# Calculated density and volume per atom of crystals that contain phosphorus

For 10 crystals that contain phosphorus, the table reports the density and volume per atom as calculated with optB88-vdW in CP2K. The calculations do not produce the mean atomic mass. The formula alone determines it.

\begin{tabular}{lrrrr}
\hline
crystal & structure & density (g/cm³) & volume per atom (Å³) & mean atomic mass (u) \\
\hline
AlB3P2N2 & Pmm2 & 2.30 & 13.50 & 19 \\
LaRu4P12 & Im-3 & 5.58 & 16.02 & 54 \\
B3Sb2P & Cmc2\_1 & 5.28 & 16.08 & 51 \\
ZnGeP2 & I-42d & 3.99 & 20.82 & 50 \\
SrLiP & P6\_3/mmc & 3.13 & 22.23 & 42 \\
Al6GaAs6P & R3m & 3.64 & 23.22 & 51 \\
YPS4 & I-4 & 2.95 & 23.24 & 41 \\
Sn2PF & Pmn2\_1 & 4.67 & 25.53 & 72 \\
BaSnPCl & R3m & 4.15 & 32.28 & 81 \\
SrPbPI & R3m & 5.48 & 34.29 & 113 \\
\hline
\end{tabular}

A higher mean atomic mass generally goes along with a higher density in this table, although the trend is not strict. One exception involves BaSnPCl and LaRu4P12. The mean atomic mass of BaSnPCl (81 u) exceeds that of LaRu4P12 (54 u), while its density (4.15 g/cm³) is lower than that of LaRu4P12 (5.58 g/cm³). BaSnPCl has the heavier atoms, yet LaRu4P12 has the higher density. The reason is the larger volume per atom of BaSnPCl, 32.28 Å³ compared with 16.02 Å³. The table places LaRu4P12 at the top in density with 5.58 g/cm³ and AlB3P2N2 at the bottom with 2.30 g/cm³.